# Computed maximum gap near the Fermi level, maximum atomic spin moment and substitution energy for a set of point defects in crystals that contain oxygen

The table below gives the maximum gap near the Fermi level, maximum atomic spin moment and substitution energy of 10 point defects in crystals that contain oxygen, as calculated with r2SCAN in the unnamed code.

<table>
<tr><th>crystal</th><th>crystal structure</th><th>defect</th><th>max. gap near the Fermi level (eV)</th><th>max. spin moment of an atom (μB)</th><th>substitution energy (eV)</th></tr>
<tr><td>LaN3O6</td><td>R3m</td><td>Hf-doped, cell of 50 atoms</td><td>2.4</td><td>0.1</td><td>3.1</td></tr>
<tr><td>MgTi2O5</td><td>Cmcm</td><td>P-doped, cell of 48 atoms</td><td>1.4</td><td>0.5</td><td>8.0</td></tr>
<tr><td>SnSiO4</td><td>Cmmm</td><td>Nb-doped, cell of 24 atoms</td><td>2.1</td><td>0.5</td><td>−2.4</td></tr>
<tr><td>LuScAl2O6</td><td>P-3m1</td><td>N-doped, cell of 30 atoms</td><td>3.9</td><td>0.5</td><td>6.1</td></tr>
<tr><td>MgZnO2</td><td>P3m1</td><td>Cu-doped, cell of 32 atoms</td><td>1.1</td><td>0.6</td><td>2.7</td></tr>
<tr><td>Nb2O5</td><td>C2/c</td><td>Zr-doped, cell of 28 atoms</td><td>2.6</td><td>0.6</td><td>0.6</td></tr>
<tr><td>CdSnO3</td><td>R-3</td><td>N-doped, cell of 40 atoms</td><td>1.3</td><td>0.7</td><td>4.8</td></tr>
<tr><td>Li2MnO3</td><td>C2/m</td><td>F-doped, cell of 36 atoms</td><td>1.1</td><td>3.2</td><td>−0.7</td></tr>
<tr><td>SrTiO3</td><td>I4/mcm</td><td>Co-doped, cell of 40 atoms</td><td>1.1</td><td>3.3</td><td>8.2</td></tr>
<tr><td>Ti2FeCuO6</td><td>R3</td><td>Ga-doped, cell of 40 atoms</td><td>0.3</td><td>3.8</td><td>4.3</td></tr>
</table>

The maximum atomic spin moment generally decreases as the maximum gap near the Fermi level increases. Where the maximum gap near the Fermi level is larger, the maximum atomic spin moment is for the most part smaller. Compare Zr-doped Nb2O5 and P-doped MgTi2O5: the maximum gap near the Fermi level is larger for Zr-doped Nb2O5 (2.6 eV against 1.4 eV), whereas the maximum atomic spin moment of Zr-doped Nb2O5 is larger (0.6 μB against 0.5 μB). This does not follow the tendency. Taking separately the 3 crystals that contain titanium, one obtains a mean maximum gap near the Fermi level of 0.9 eV. The remaining crystals give 2.1 eV. Of the crystals in the table, N-doped LuScAl2O6 has the largest maximum gap near the Fermi level, at 3.9 eV, and Ga-doped Ti2FeCuO6 the smallest, at 0.3 eV.